# Computed density and mean nearest-neighbour distance for crystals of two elements

We calculated the density and mean nearest-neighbour distance of 7 crystals of two elements with revM06, using VASP, and collected the results in the table below.

\begin{tabular}{lrr}
\hline
crystal & density (g/cm³) & mean nearest-neighbour distance (Å) \\
\hline
HgO (wurtzite) & 10.6 & 2.21 \\
HgSe (wurtzite) & 7.9 & 2.67 \\
HgTe (wurtzite) & 7.7 & 2.83 \\
HgS (wurtzite) & 7.4 & 2.57 \\
Ga2O3 (R-3c) & 6.4 & 1.92 \\
Al2O3 (R-3c) & 4.0 & 1.85 \\
Ca2C (antifluorite) & 2.5 & 2.73 \\
\hline
\end{tabular}

Knowing the density of a crystal in this table says little about its mean nearest-neighbour distance.